Using r2SCAN+rVV10 in VASP 6.6.1, we calculated the densities of states near the Fermi level of 11 crystals that contain zinc, and the results are listed below. The geometries come from an earlier relaxation with PBE. The mean atomic mass is not a calculated result. It follows directly from the formula.

| crystal | structure | DOS within 0.2 eV of the Fermi level (states/eV per atom) | mean atomic mass (u) |
|---|---|---|---|
| MnZnO2 | I4_1/amd | 0.0 | 38 |
| Zn2Be | Amm2 | 0.2 | 47 |
| Zn3TlPt3Sn | Amm2 | 0.3 | 138 |
| MgZnSn2O4 | Pmmm | 0.3 | 49 |
| Zn3AlPt3Sn | Amm2 | 0.3 | 116 |
| Zn3GaPt3Sn | Amm2 | 0.3 | 121 |
| ZnWO3 | R-3c | 0.4 | 59 |
| Zr4ZnGeC2 | P-6m2 | 0.5 | 66 |
| Sr2ZnOsO6 | P4/mmm | 0.5 | 53 |
| Zn2CdCu2O5 | R3m | 0.6 | 45 |
| ZnNi3C | Pm-3m | 0.8 | 51 |

In this table, mean atomic mass and density of states near the Fermi level show no clear relation to each other. At the top end of the density of states near the Fermi level range sits ZnNi3C with 0.8 states/eV per atom, and at the bottom end sits MnZnO2 with 0.0 states/eV per atom.